### Density and mean nearest-neighbour distance of crystals that contain tin

For 11 crystals that contain tin, density and mean nearest-neighbour distance were calculated with PBE, using SIESTA 5.4.2. The results are collected below. Mean atomic masses are taken from the formulas, not from the calculations.

```
crystal       structure  density (g/cm³)  mean nearest-neighbour distance (Å)  mean atomic mass (u)
Si2GeSn3N8           Pm             4.97                               1.8638                  42.6
ZnCdSn2O6            R3             6.60                               2.1033                  51.1
BaHf2SnO6          Pmm2             7.98                               2.1825                  70.9
Ca4SnPbO8          P2/m             5.19                               2.2361                  43.9
Ba2SrSn3O9        P-3m1             6.52                               2.2590                  57.5
Ba3ZrSn2O9         Cmmm             6.55                               2.2731                  59.0
Cu2AgSn           P-6m2             7.96                               2.5619                  88.4
Nb2VSn             Ama2             8.26                               2.6748                  88.9
Cu5Pd4Sn3          P3m1             9.76                               2.6966                  91.6
PdSn4              Ccce             7.62                               2.8424                 116.3
Cu2Ag10Sn3Sb         Pm             9.35                               2.8907                 105.2
```

Crystals with larger mean nearest-neighbour distances mostly have higher mean atomic masses as well. The trend does not always hold. Ba2SrSn3O9 has a larger mean nearest-neighbour distance than BaHf2SnO6 (2.2590 Å against 2.1825 Å), yet its mean atomic mass is lower: 57.5 u compared with 70.9 u. The mean nearest-neighbour distance ranges from 1.8638 Å for Si2GeSn3N8 to 2.8907 Å for Cu2Ag10Sn3Sb.

With PBE, calculated volumes typically come out slightly large, and the densities correspondingly slightly low.